### Calculated mean nearest-neighbour distance and surface energy of films with (100) faces

The table below lists the mean nearest-neighbour distance and surface energy of 13 films with (100) faces, calculated with MACE-MPA-0 in MACE 0.3.16.

| crystal | crystal structure | film | mean nearest-neighbour distance (Å) | surface energy (J/m²) |
|---|---|---|---|---|
| TiMo5(100) | P2/m | 8.3 Å | 2.59 | 3.3 |
| TiNiSi(100) | P4/nmm | 7.2 Å | 2.39 | 2.3 |
| NbV(100) | Cmmm | 9.6 Å | 2.62 | 2.3 |
| Ni2Rh3(100) | C2/m | 3.8 Å | 2.51 | 2.0 |
| FeNi(100) | C2/m | 4.1 Å | 2.43 | 1.8 |
| NiRhAs(100) | P4/nmm | 7.1 Å | 2.37 | 1.3 |
| Fe2As(100) | P4/nmm | 7.1 Å | 2.47 | 1.2 |
| NbRuO4(100) | Cmmm | 9.7 Å | 1.98 | 0.9 |
| Al2AsP(100) | Pmn2_1 | 7.9 Å | 2.36 | 0.7 |
| In2CuAgS4(100) | I-4 | 5.6 Å | 2.33 | 0.7 |
| Pb6SeS5(100) | C2/m | 6.4 Å | 2.93 | 0.5 |
| ZnCd4Te5(100) | Imm2 | 6.9 Å | 2.76 | 0.2 |
| HfWTe8(100) | P422 | 19.4 Å | 2.86 | 0.1 |

The surface energy ranges from 0.1 J/m² for HfWTe8(100) to 3.3 J/m² for TiMo5(100). No clear relation between the mean nearest-neighbour distance and the surface energy is apparent in this table.